The values in the table are the band gap, density and effective electron mass of 9 crystals of space group Cmc2_1, each calculated with rev-vdW-DF2 in VASP 6.6.1.

```
crystal     band gap (eV)  density (g/cm³)  electron mass (mₑ)
GaInS3               1.52            4.138                0.19
Ge4Se3S              0.77            5.076                0.23
CdSnO2               0.30            7.132                0.24
GeSnS2               0.79            4.563                0.31
Sn2SbS2Br3           0.82            4.688                0.34
ZnGeO2               1.31            5.927                0.35
HBr                  4.43            3.064                0.37
GeO                  1.81            4.882                0.38
IF3                  1.75            4.414                2.94
```

Crystals with a higher density mostly had a smaller band gap. A counterexample came from ZnGeO2 and GeSnS2: with 5.927 g/cm³ the density of ZnGeO2 was higher than the 4.563 g/cm³ of GeSnS2, but its band gap of 1.31 eV was larger than 0.79 eV. For the 3 crystals that contain oxygen, the average density was 5.980 g/cm³. The remaining crystals averaged 4.324 g/cm³. Among these crystals, CdSnO2 had the highest density, at 7.132 g/cm³, and HBr the lowest, at 3.064 g/cm³.